# Crystals that contain nitrogen: calculated mean nearest-neighbour distance, formation energy and density

The mean nearest-neighbour distance, formation energy and density of 6 crystals that contain nitrogen are tabulated below. I obtained them from calculations with SevenNet-l3i5+D3(BJ), carried out in SevenNet.

| crystal | mean nearest-neighbour distance (Å) | formation energy (eV/atom) | density (g/cm³) |
|---|---|---|---|
| SiC2N4 (Pm) | 1.4974 | 0.14 | 3.472 |
| TaNbN2 (Imm2) | 2.2054 | -1.11 | 11.689 |
| MgSiN2 (Pna2_1) | 1.8236 | -1.34 | 3.152 |
| ScAl3N4 (P3m1) | 1.9115 | -1.53 | 3.322 |
| Al3InN4 (Amm2) | 1.9181 | -1.07 | 4.504 |
| La2In2N3F3 (Pm) | 2.2235 | -1.78 | 6.264 |

The data show a positive link between density and mean nearest-neighbour distance, although some crystals may not follow it. One exception is SiC2N4: its density is higher than that of MgSiN2 (3.472 g/cm³ against 3.152 g/cm³), yet its mean nearest-neighbour distance is smaller (1.4974 Å against 1.8236 Å).